For 10 crystals of two elements, I ran LAK calculations in VASP and collected the density of states near the Fermi level and formation energy in the table below.

| crystal | structure | DOS within 0.2 eV of the Fermi level (states/eV per atom) | formation energy (eV/atom) |
|---|---|---|---|
| Ta3Nb | Fm-3m | 1.347 | 0.00 |
| WSb2 | Pnnm | 0.746 | 0.52 |
| TiMo3 | Immm | 0.630 | -0.12 |
| Mg2Pb | CdI2 type | 0.338 | 0.08 |
| LiCu | CsCl type | 0.302 | 0.06 |
| VN | NiAs type | 0.301 | -1.18 |
| NbGe2 | I4/mmm | 0.298 | -0.17 |
| TaB2 | I4_1/amd | 0.293 | -0.62 |
| Pt2Si | I4/mmm | 0.238 | -0.76 |
| TaAl3 | I4/mmm | 0.154 | -0.37 |

The extremes of the formation energy are WSb2 at 0.52 eV/atom and VN at -1.18 eV/atom. There is a tendency for the formation energy to be higher where the density of states near the Fermi level is higher. VN has a higher density of states near the Fermi level than TaAl3 (0.301 states/eV per atom vs. 0.154 states/eV per atom), yet the formation energy of VN is lower: -1.18 eV/atom vs. -0.37 eV/atom. A close match in density of states near the Fermi level does not mean a close formation energy. VN and NbGe2 have 0.301 states/eV per atom and 0.298 states/eV per atom, but -1.18 eV/atom and -0.17 eV/atom.